For 8 sheets that contain silicon, the layer spacing, mean nearest-neighbour distance and electron affinity were calculated with r2SCAN+D3(BJ), using the unnamed plane-wave code. The results are given in the following table.

| crystal | form | layer spacing (Å) | mean nearest-neighbour distance (Å) | electron affinity (eV) |
|---|---|---|---|---|
| SiS2 | turned 180°, S over a deeper S | 5.876 | 2.302 | 5.0 |
| ScSiSe3 | 2 layers | 6.662 | 2.367 | 4.9 |
| YSiTe3 | 3 layers | 7.302 | 2.592 | 4.7 |
| SiS | 2 layers | 6.807 | 2.151 | 4.7 |
| SiTe2 | 2 layers | 6.843 | 2.515 | 3.9 |
| SiSbTe3 | 2 layers | 7.239 | 2.591 | 3.9 |
| SiBiTe3 | 2 layers | 7.299 | 2.606 | 3.9 |
| Al2Si4O11 | 2 layers | 9.252 | 1.628 | 2.2 |

The mean nearest-neighbour distance ranges from 1.628 Å for Al2Si4O11 to 2.606 Å for SiBiTe3. A plot of the layer spacing against the mean nearest-neighbour distance for these crystals would show no clear trend.